Density of states near the Fermi level, surface energy and work function across films with (11-20) faces

Let me start with what is in the table: 11 films with (11-20) faces and their density of states near the Fermi level, surface energy and work function, each value from a VASP calculation with PBEsol.

```
crystal            crystal structure    film  DOS within 0.2 eV of the Fermi level (states/eV per atom)  surface energy (J/m²)  work function (eV)
LaY2(11-20)                    P-6m2   7.2 Å                                                      1.729                   1.00                2.94
Nb4C3(11-20)                    R-3m   4.7 Å                                                      0.804                   3.39                3.75
SrAlGa(11-20)                  P-6m2   8.7 Å                                                      0.763                   1.07                3.61
NbN(11-20)                 NiAs type   5.9 Å                                                      0.697                   2.90                3.92
TiNbN2(11-20)                  P-6m2   5.8 Å                                                      0.642                   2.88                4.01
HfTiN2(11-20)                  P-6m2   8.9 Å                                                      0.567                   2.26                3.95
CoRuSi2Sb2(11-20)                R3m   6.2 Å                                                      0.534                   0.73                4.67
TiB2(11-20)                   P6/mmm   7.5 Å                                                      0.447                   4.39                4.67
PtTeSe(11-20)                   P3m1  11.8 Å                                                      0.415                   0.96                5.01
TaHgS2(11-20)                   R-3m   6.6 Å                                                      0.412                   0.64                4.96
Bi(11-20)                       R-3m  13.6 Å                                                      0.317                   0.49                4.02
```

Nothing in the table has a work function above that of PtTeSe(11-20), 5.01 eV, or below that of LaY2(11-20), 2.94 eV. As a rough rule in this table, a higher density of states near the Fermi level goes along with a smaller work function, with some exceptions. One exception is PtTeSe(11-20) against Bi(11-20): PtTeSe(11-20) has the higher density of states near the Fermi level (0.415 states/eV per atom against 0.317 states/eV per atom), yet its work function is larger, 5.01 eV against 4.02 eV.